A table of sheets that contain selenium with their effective electron mass and mean nearest-neighbour distance

The table lists 13 sheets that contain selenium with their effective electron mass and mean nearest-neighbour distance. All values were calculated with PBEsol in GPAW 26.7.0.

\begin{tabular}{lrr}
\hline
crystal & electron mass (mₑ) & mean nearest-neighbour distance (Å) \\
\hline
P2Se3 & 0.881 & 2.287 \\
MoSeS & 0.513 & 2.435 \\
B6Se2C3S & 0.470 & 1.722 \\
Al2TeSe & 0.433 & 2.519 \\
Sn3Se4S2 & 0.327 & 2.630 \\
Ga2In2SeS3 & 0.206 & 2.451 \\
Al2GaIn3Te2Se4 & 0.202 & 2.531 \\
GaIn3Te2Se2 & 0.185 & 2.632 \\
Ga8Te3Se5 & 0.182 & 2.487 \\
AlGa2In3Se6 & 0.176 & 2.512 \\
In8Te2Se5S & 0.175 & 2.638 \\
AlGaIn4Te3Se3 & 0.146 & 2.582 \\
NaSbTeSe & 0.096 & 2.748 \\
\hline
\end{tabular}

On the whole, a crystal with a larger mean nearest-neighbour distance has a smaller effective electron mass. This is a tendency, not a law. Sn3Se4S2 is an exception. Its mean nearest-neighbour distance is larger than that of Ga8Te3Se5 (2.630 Å against 2.487 Å). Yet its effective electron mass is larger: 0.327 mₑ against 0.182 mₑ. Another counter-example is Al2TeSe compared with Ga2In2SeS3. The larger mean nearest-neighbour distance belongs to Al2TeSe, with 2.519 Å against 2.451 Å. Even so, Al2TeSe has an effective electron mass of 0.433 mₑ, which is larger than the 0.206 mₑ of Ga2In2SeS3.